We calculated the gap between filled and empty levels, defect formation energy and maximum atomic spin moment for 8 point defects in crystals that contain tin, using r2SCAN in the unnamed code, and collected the results in the table that follows.

```
crystal     crystal structure                                             defect  gap between filled and empty levels (eV)  defect formation energy (eV)  max. spin moment of an atom (μB)
Si2SnC3                    Cm         Si vacancy (site 1 of 4), cell of 23 atoms                                      0.00                           6.8                              0.00
SiGeSn2O8                  P2         Sn vacancy (site 1 of 2), cell of 47 atoms                                      0.00                          11.8                              0.69
Zn2SnO4                spinel                       Zn vacancy, cell of 27 atoms                                      0.00                           6.4                              0.18
SnPb5Te4S2                 Pm  Pb-on-Te antisite (site 3 of 4), cell of 24 atoms                                      0.00                           2.5                              0.52
Ge2SnN4                P2_1/m                       Sn vacancy, cell of 27 atoms                                      0.51                           7.7                              0.65
GeSn3O8                  P2/m         Sn vacancy (site 1 of 2), cell of 47 atoms                                      0.35                          13.2                              0.73
Au2SnS3                    Cc   S-on-Au antisite (site 1 of 2), cell of 36 atoms                                      0.48                           1.5                              0.13
Ba2TiSnO6                Amm2                       Sn vacancy, cell of 39 atoms                                      0.00                          11.5                              0.38
```

- Looking across the table, a larger maximum atomic spin moment tends to come with a higher defect formation energy.
- Compare the Pb-on-Te antisite in SnPb5Te4S2 with the Si vacancy in Si2SnC3. The maximum atomic spin moment is larger for the Pb-on-Te antisite in SnPb5Te4S2 (0.52 μB against 0.00 μB), but the defect formation energy of the Pb-on-Te antisite in SnPb5Te4S2 is lower (2.5 eV against 6.8 eV).
- Averaged over the 4 crystals that contain oxygen, the defect formation energy is 10.7 eV. For the remaining ones it is 4.6 eV.
- Of all the crystals here, the defect formation energy is highest for the Sn vacancy in GeSn3O8 (13.2 eV) and lowest for the S-on-Au antisite in Au2SnS3 (1.5 eV).

These are neutral defects, and each energy is for atoms exchanged with the pure elements.